In the following table I have gathered the effective electron mass and band gap of 9 crystals that contain zinc, which were obtained from LAK calculations carried out in VASP. These calculations start from crystal structures which had been relaxed with PBEsol beforehand. The mean atomic mass is included for comparison, and it is obtained from the chemical formula rather than from the calculations.

```
crystal             electron mass (mₑ)  mean atomic mass (u)  band gap (eV)
TiZnO3 (C2/m)                     1.39                  32.2           3.54
Hf2ZnO5 (Cmcm)                    0.47                  62.8           4.61
Zn4SiSnO8 (C2/m)                  0.28                  38.3           2.13
CaZn3O4 (P3m1)                    0.27                  37.5           1.67
Mg2ZnCdO4 (P4/mmm)                0.25                  36.3           1.14
MgZn2S3 (Pmn2_1)                  0.25                  41.9           3.54
Zn2SeS (P-4m2)                    0.20                  60.4           2.73
Li4Zn4PN3 (P-43m)                 0.13                  30.2           0.69
ZnCdHgSe3 (Imm2)                  0.09                 102.5           0.90
```

At 4.61 eV, the band gap of Hf2ZnO5 is the largest in the table, whereas Li4Zn4PN3 has the smallest band gap, with 0.69 eV. In most cases, the crystals with a larger effective electron mass are also the ones whose band gap is larger, so the two properties tend to rise together. When Zn4SiSnO8 and MgZn2S3 are compared, the tendency is reversed: Zn4SiSnO8 has the larger effective electron mass, 0.28 mₑ against 0.25 mₑ, yet its band gap is smaller, 2.13 eV against 3.54 eV.